### Surface energy and mean nearest-neighbour distance of films with (101) faces

Calculations with EAM in LAMMPS 22 Jul 2025 give the surface energy and mean nearest-neighbour distance of the 20 films with (101) faces listed here.

<table>
<tr><th>crystal</th><th>crystal structure</th><th>film</th><th>surface energy (J/m²)</th><th>mean nearest-neighbour distance (Å)</th></tr>
<tr><td>AgAu(101)</td><td>P4/mmm</td><td>7.2 Å</td><td>0.952</td><td>2.78</td></tr>
<tr><td>TiAl(101)</td><td>P4/mmm</td><td>13.9 Å</td><td>1.147</td><td>2.81</td></tr>
<tr><td>AuPt(101)</td><td>P4/mmm</td><td>3.7 Å</td><td>1.157</td><td>2.71</td></tr>
<tr><td>TiAu4(101)</td><td>I4/m</td><td>6.7 Å</td><td>1.172</td><td>2.73</td></tr>
<tr><td>Cu2Ag3(101)</td><td>P4/nmm</td><td>5.6 Å</td><td>1.176</td><td>2.65</td></tr>
<tr><td>Al2Cu(101)</td><td>I4/mcm</td><td>9.5 Å</td><td>1.223</td><td>2.51</td></tr>
<tr><td>AlCu(101)</td><td>P4/mmm</td><td>10.7 Å</td><td>1.498</td><td>2.57</td></tr>
<tr><td>FeNi(101)</td><td>P4/mmm</td><td>12.3 Å</td><td>1.536</td><td>2.49</td></tr>
<tr><td>TiCu(101)</td><td>P4/nmm</td><td>13.8 Å</td><td>1.652</td><td>2.60</td></tr>
<tr><td>Zr2Ni(101)</td><td>I4/mcm</td><td>8.2 Å</td><td>1.897</td><td>2.67</td></tr>
<tr><td>PdPt(101)</td><td>P4/mmm</td><td>11.2 Å</td><td>1.903</td><td>2.68</td></tr>
<tr><td>NiMo(101)</td><td>P4/nmm</td><td>10.9 Å</td><td>2.084</td><td>2.54</td></tr>
<tr><td>NiMo2(101)</td><td>I4/mcm</td><td>9.2 Å</td><td>2.249</td><td>2.49</td></tr>
<tr><td>CoMo2(101)</td><td>I4/mcm</td><td>7.4 Å</td><td>2.261</td><td>2.50</td></tr>
<tr><td>Ta2Co(101)</td><td>I4/mcm</td><td>7.7 Å</td><td>2.274</td><td>2.56</td></tr>
<tr><td>Ta2Ni(101)</td><td>I4/mcm</td><td>9.4 Å</td><td>2.289</td><td>2.54</td></tr>
<tr><td>TiMo5(101)</td><td>P4/mmm</td><td>9.0 Å</td><td>2.317</td><td>2.70</td></tr>
<tr><td>TiTa4Mo5(101)</td><td>P4/mmm</td><td>9.4 Å</td><td>2.438</td><td>2.74</td></tr>
<tr><td>Ta3WMo2(101)</td><td>P4/mmm</td><td>6.1 Å</td><td>2.555</td><td>2.74</td></tr>
<tr><td>Ta5W4Mo(101)</td><td>P4/mmm</td><td>12.6 Å</td><td>2.663</td><td>2.76</td></tr>
</table>

The mean nearest-neighbour distance does not follow the surface energy in any clear way for these crystals.